Below, 18 point defects in crystals that contain oxygen are listed together with their gap between filled and empty levels and maximum atomic spin moment. All values were obtained from calculations with HSE06 in VASP 6.6.1. Before the present calculations, all structures had been relaxed using r2SCAN.

```
crystal     crystal structure                                      defect  gap between filled and empty levels (eV)  max. spin moment of an atom (μB)
LiTaO3                    R3c                  Cd-doped, cell of 40 atoms                                      0.00                             0.397
NbInO4                   P2/c                  Cd-doped, cell of 24 atoms                                      0.00                             0.191
WSnO5                      Pm                  Ta-doped, cell of 28 atoms                                      0.00                             0.172
LuScAl2O6               P-3m1                  Cl-doped, cell of 30 atoms                                      0.00                             0.192
SrSc2O4                  Cmcm                Sc vacancy, cell of 41 atoms                                      0.03                             0.724
MgZnO2                     Pm  Mg vacancy (site 3 of 3), cell of 23 atoms                                      0.52                             0.541
HfO2                   P2_1/c                  Cd-doped, cell of 24 atoms                                      0.76                             0.526
Ba2TiSnO6               Fm-3m                                     4.17% P                                      1.02                             0.354
WO3                 ReO3 type            O interstitial, cell of 33 atoms                                      1.04                             1.517
BiFeO3                    R3c                   K-doped, cell of 40 atoms                                      1.49                             4.120
Li2O                     Pnma                                     6.25% P                                      1.68                             0.331
ScZnInO4                  R3m                Zn vacancy, cell of 27 atoms                                      1.71                             0.557
LiLa2FeO6                 R-3                  Zr-doped, cell of 40 atoms                                      2.04                             2.804
Cd2GeSn2O8               C2/m                  Cr-doped, cell of 26 atoms                                      2.19                             2.163
TiZnO3                    R3c                   V-doped, cell of 40 atoms                                      2.76                             0.970
LiNbO3                    R-3                  Ru-doped, cell of 40 atoms                                      3.11                             2.061
MgGeO3                    R-3                  Cu-doped, cell of 40 atoms                                      3.20                             0.801
MgMnO2                 P2_1/m            O interstitial, cell of 33 atoms                                      3.69                             4.520
```

As a rule, crystals whose gap between filled and empty levels is larger also have a larger maximum atomic spin moment. The tendency is not followed by Li2O with 6.25% P and the Sc vacancy in SrSc2O4. Although the gap between filled and empty levels of Li2O with 6.25% P is larger (1.68 eV against 0.03 eV), its maximum atomic spin moment is smaller than that of the Sc vacancy in SrSc2O4 (0.331 μB against 0.724 μB).